### Crystals of space group P-1, calculated effective electron mass, density and band gap

This table holds calculated effective electron mass, density and band gap of 8 crystals of space group P-1. Method: PBEsol, program: VASP 6.6.1.

| crystal | electron mass (mₑ) | density (g/cm³) | band gap (eV) |
|---|---|---|---|
| La3GeI5 | 0.72 | 5.308 | 0.3 |
| LiV4BiO12 | 2.08 | 4.791 | 1.5 |
| ZrGe2SnO8 | 0.31 | 6.655 | 2.6 |
| ZrHfGe2O8 | 0.47 | 6.880 | 2.6 |
| LiGaMo2O8 | 3.65 | 4.289 | 3.3 |
| La4ScIn3O12 | 0.53 | 6.878 | 3.4 |
| Li4GeO4 | 0.58 | 3.092 | 4.0 |
| La4Sc3InO12 | 1.88 | 6.221 | 4.0 |

The density is highest for ZrHfGe2O8, at 6.880 g/cm³, and lowest for Li4GeO4, at 3.092 g/cm³. Crystals with a higher density mostly have a smaller effective electron mass. LiV4BiO12 does not fit this trend. Its density is higher than that of Li4GeO4 (4.791 g/cm³ against 3.092 g/cm³), yet its effective electron mass is larger (2.08 mₑ against 0.58 mₑ). As usual for PBEsol, the calculated band gaps are likely smaller than measured values.